Below are calculated extinction coefficient at 193 nm, reflectance at 589 nm and refractive index at 193 nm for 16 crystals that contain barium. Method: r2SCAN (shifted to the HSE06 gap), program: VASP.

<table>
<tr><th>crystal</th><th>extinction coefficient at 193 nm</th><th>reflectance at 589 nm (%)</th><th>refractive index at 193 nm</th></tr>
<tr><td>BaHfAs2O8 (P-3m1)</td><td>0.0</td><td>7.00</td><td>2.10</td></tr>
<tr><td>BaHfP2O8 (P-3m1)</td><td>0.0</td><td>6.12</td><td>1.95</td></tr>
<tr><td>BaSnO3 (cubic perovskite)</td><td>0.2</td><td>11.49</td><td>2.30</td></tr>
<tr><td>BaHfN2O8 (P-3m1)</td><td>0.2</td><td>7.45</td><td>2.18</td></tr>
<tr><td>BaSrSb2O6 (Cm)</td><td>0.5</td><td>19.51</td><td>2.06</td></tr>
<tr><td>Ba2ZrHfO6 (P4/mmm)</td><td>0.5</td><td>11.79</td><td>2.69</td></tr>
<tr><td>Ba2HfTiO6 (P4/mmm)</td><td>0.5</td><td>14.12</td><td>2.07</td></tr>
<tr><td>Ba2ZrTiO6 (P4/mmm)</td><td>0.6</td><td>14.34</td><td>2.21</td></tr>
<tr><td>BaHfSb2O8 (P-3m1)</td><td>0.7</td><td>7.97</td><td>2.02</td></tr>
<tr><td>BaSrBi2O6 (Cm)</td><td>0.9</td><td>48.00</td><td>2.22</td></tr>
<tr><td>Ba3PdO4 (I4/mmm)</td><td>1.0</td><td>13.77</td><td>2.11</td></tr>
<tr><td>Ba3P2S8 (P-3m1)</td><td>1.1</td><td>15.25</td><td>2.79</td></tr>
<tr><td>Ba3AsPS8 (P3m1)</td><td>1.2</td><td>15.80</td><td>2.87</td></tr>
<tr><td>Ba3As2S8 (P-3m1)</td><td>1.3</td><td>16.32</td><td>2.89</td></tr>
<tr><td>BaTa2Bi2O9 (I4/mmm)</td><td>1.4</td><td>15.75</td><td>2.88</td></tr>
<tr><td>Ba2TaBiO6 (R-3)</td><td>1.5</td><td>14.94</td><td>2.65</td></tr>
</table>

Extinction coefficient at 193 nm and refractive index at 193 nm tend to move together here. The crystals with a higher extinction coefficient at 193 nm mostly show a higher refractive index at 193 nm. Compare BaHfSb2O8 and BaSnO3: BaHfSb2O8 has an extinction coefficient at 193 nm of 0.7 and BaSnO3 one of 0.2, so BaHfSb2O8 has the higher extinction coefficient at 193 nm. Its refractive index at 193 nm is lower, though: 2.02 for BaHfSb2O8, 2.30 for BaSnO3. For the 3 crystals that contain sulfur, the refractive index at 193 nm averages 2.85. The others average 2.26. The series BaHfN2O8 2.18, BaHfP2O8 1.95, BaHfAs2O8 2.10, BaHfSb2O8 2.02 swaps one element for the next one down the group, but the refractive index at 193 nm follows no steady trend.